### Volume per atom and density for a set of crystals that contain rhenium

Using VASP with rev-vdW-DF2, we calculated the volume per atom and density of 10 crystals that contain rhenium. The results are tabulated here. No calculation enters the mean atomic mass, which is fixed by the formula.

```
crystal,structure,volume per atom (Å³),density (g/cm³),mean atomic mass (u)
ReSeS,P6_3mc,18.51,8.89,99.1
ReTe2,CdI2 type,25.31,9.65,147.1
ReWTe4,Cm,25.93,9.40,146.7
Re2TeSeS2,P3m1,19.74,9.02,107.2
ReMo3Te8,Pmm2,25.32,8.17,124.6
Ta3ReS8,P-6m2,18.97,7.19,82.1
ReMo3Te4S4,Pm,21.23,7.25,92.7
Nb2ReWS8,Pmm2,18.33,6.13,67.7
ReMoTe4,C2/m,25.44,8.62,132.1
PdReS4,P2/m,17.67,6.59,70.1
```

Volumes per atom range from 17.67 Å³ for PdReS4 to 25.93 Å³ for ReWTe4. The data show a tendency for volume per atom to be larger where mean atomic mass is higher. An exception is ReTe2, whose mean atomic mass of 147.1 u exceeds that of ReMoTe4 (132.1 u), yet whose volume per atom (25.31 Å³) is smaller than that of ReMoTe4 (25.44 Å³). A mean volume per atom of 19.07 Å³ is found for the 6 crystals that contain sulfur. The remaining crystals average 25.50 Å³.